The table below lists the gap between filled and empty levels and maximum shift of a host atom of 8 silicon vacancies in crystals that contain oxygen. All values were calculated with PBE in VASP.

```
crystal,crystal structure,defect,gap between filled and empty levels (eV),max. shift of a host atom (Å)
ZrHfSi2O8,I-4m2,"Si vacancy (site 2 of 2), cell of 35 atoms",0.000,0.102
SiO2,P6_322,"Si vacancy, cell of 35 atoms",0.162,0.225
HfSi3O8,P2,"Si vacancy (site 1 of 3), cell of 23 atoms",0.000,0.335
Ni2SiO4,spinel,"Si vacancy, cell of 27 atoms",0.030,0.370
LaNbSi2O8,I-4m2,"Si vacancy (site 2 of 2), cell of 35 atoms",1.325,0.538
SiGeO4,P2_1,"Si vacancy, cell of 23 atoms",0.863,0.573
VInSi2O8,I-4m2,"Si vacancy (site 1 of 2), cell of 35 atoms",0.686,0.700
TiSi2O6,C222,"Si vacancy, cell of 35 atoms",2.475,1.194
```

There is a tendency in the table: where the gap between filled and empty levels is larger, the maximum shift of a host atom is usually larger as well. It is a tendency, not a strict law, so some crystals may not follow it. One exception is given by the Si vacancy in LaNbSi2O8 and the Si vacancy in VInSi2O8, with values of gap between filled and empty levels of 1.325 eV and 0.686 eV and values of maximum shift of a host atom of 0.538 Å and 0.700 Å. Here the crystal with the larger gap between filled and empty levels, the Si vacancy in LaNbSi2O8, has the smaller maximum shift of a host atom. Of all the crystals in the table, the Si vacancy in TiSi2O6 has the largest maximum shift of a host atom, at 1.194 Å, and the Si vacancy in ZrHfSi2O8 has the smallest maximum shift of a host atom, at 0.102 Å.